## Values of maximum shift of a host atom, outward shift of the neighbours and defect formation energy for zirconium vacancies

The maximum shift of a host atom, outward shift of the neighbours and defect formation energy shown here for 14 zirconium vacancies come from PBEsol calculations run in VASP.

| crystal | crystal structure | defect | max. shift of a host atom (Å) | mean outward shift of neighbours (Å) | defect formation energy (eV) |
|---|---|---|---|---|---|
| ZrSi | Pnma | Zr vacancy, cell of 31 atoms | 0.108 | −0.071 | 4.19 |
| ZrHfAl2Ni2 | P-62m | Zr vacancy, cell of 35 atoms | 0.244 | −0.069 | 3.62 |
| Zr3Hf4Sn | Pmm2 | Zr vacancy (site 3 of 3), cell of 31 atoms | 0.140 | −0.040 | 1.86 |
| ZrHfMo4 | F-43m | Zr vacancy, cell of 23 atoms | 0.013 | −0.013 | 5.76 |
| ZrTiN2 | P4/mmm | Zr vacancy, +1.5% biaxial strain in the (001) plane, cell of 31 atoms | 0.131 | 0.013 | 4.36 |
| ZrHf3CN3 | Pmm2 | Zr vacancy, cell of 31 atoms | 0.069 | 0.048 | 4.45 |
| ZrTa4C5 | R-3m | Zr vacancy, cell of 39 atoms | 0.074 | 0.048 | 6.45 |
| ZrSe2 | P2_1/c | Zr vacancy, cell of 23 atoms | 0.797 | 0.052 | 5.80 |
| ZrNbCN | P3m1 | Zr vacancy, cell of 35 atoms | 0.081 | 0.062 | 5.27 |
| Zr3HfO8 | P-4m2 | Zr vacancy (site 1 of 2), cell of 47 atoms | 0.182 | 0.076 | 16.59 |
| ZrHfC2 | P4/mmm | Zr vacancy, cell of 31 atoms | 0.087 | 0.085 | 9.37 |
| Zr2Hf2N3 | R3m | Zr vacancy (site 2 of 2), cell of 27 atoms | 0.128 | 0.103 | 4.02 |
| Zr3Ge3N8 | R-3m | Zr vacancy (4-fold site), cell of 27 atoms | 0.334 | 0.269 | 10.58 |
| ZrO2 | Pnma | Zr vacancy, cell of 23 atoms | 1.033 | 0.348 | 7.74 |

The Zr vacancy in ZrO2 comes out on top for outward shift of the neighbours with 0.348 Å, while the Zr vacancy in ZrSi sits at the bottom with −0.071 Å. Crystals with a larger outward shift of the neighbours tend to have a higher defect formation energy as well. The Zr vacancy in Zr2Hf2N3 doesn't follow this tendency: its outward shift of the neighbours is larger than that of the Zr vacancy in ZrTa4C5 (0.103 Å against 0.048 Å), yet its defect formation energy is lower (4.02 eV against 6.45 eV).

Each defect is neutral, and its energy assumes atoms are exchanged with the pure elements.